Calculated elastic constant C33, elastic constant C12 and shear modulus for crystals that contain barium

The values of elastic constant C33, elastic constant C12 and shear modulus shown here for 9 crystals that contain barium come from rigid-ion Morse calculations carried out in LAMMPS.

```
crystal	structure	C33 (GPa)	C12 (GPa)	shear modulus (GPa)
Ba2Zr2Ge3O12	R-3	203.43	147.1	55.1
BaSrTiSnO6	P4/mmm	263.72	107.7	92.8
Ba2CaTi3O9	P-3m1	331.77	105.7	89.5
Ba2SrTi3O9	P-3m1	334.94	104.0	89.5
Ba2TiO4	I4/mmm	182.16	75.4	44.9
Ba3Sn2O7	I4/mmm	204.54	73.1	58.5
BaSi3GeO9	P-6c2	259.91	57.6	58.4
Ba2SrO3	P-3m1	91.26	35.5	32.4
Ba3SnO5	I4/mcm	96.23	27.0	30.5
```

The elastic constant C33 ranges from 91.26 GPa for Ba2SrO3 up to 334.94 GPa for Ba2SrTi3O9. There is a general tendency here: where the shear modulus is higher, the elastic constant C33 is usually higher as well.

This does not hold for BaSrTiSnO6 and Ba2SrTi3O9. The shear modulus of BaSrTiSnO6 is higher (92.8 GPa against 89.5 GPa), but its elastic constant C33 of 263.72 GPa is lower than the 334.94 GPa of Ba2SrTi3O9. Taking only the 4 crystals that contain titanium, the mean elastic constant C33 is 278.15 GPa. For the others it is 171.07 GPa.